## Results for crystals of three elements: longitudinal speed of sound, mean nearest-neighbour distance, birefringence and refractive index

We calculate longitudinal speed of sound, mean nearest-neighbour distance, birefringence and refractive index for 7 crystals of three elements with PBEsol, using the unnamed plane-wave code, and list them below.

```
crystal,structure,longitudinal speed of sound (km/s),mean nearest-neighbour distance (Å),"birefringence, extraordinary less ordinary index",long-wavelength refractive index
CaSiF6,Fm-3m,6.49,1.7652,0.00,1.363
Sr2SiO4,I4/mmm,6.86,2.0199,-0.01,1.961
Al2AsP,P3m1,6.66,2.3949,0.00,2.991
Sr4Te3S,Pm-3m,3.87,3.2370,0.00,2.431
ZnGa2O4,spinel,6.94,1.9764,0.00,2.061
Rb4Br3Cl,Im-3m,2.82,3.4913,0.00,1.713
SrCa2F6,P-3m1,5.97,2.3491,0.00,1.521
```

The highest longitudinal speed of sound belongs to ZnGa2O4 (6.94 km/s), the lowest to Rb4Br3Cl (2.82 km/s). A higher longitudinal speed of sound mostly comes with a smaller mean nearest-neighbour distance. Compare Sr2SiO4 with CaSiF6: the longitudinal speed of sound of Sr2SiO4 is higher at 6.86 km/s (against 6.49 km/s), but its mean nearest-neighbour distance of 2.0199 Å is larger than the 1.7652 Å of CaSiF6.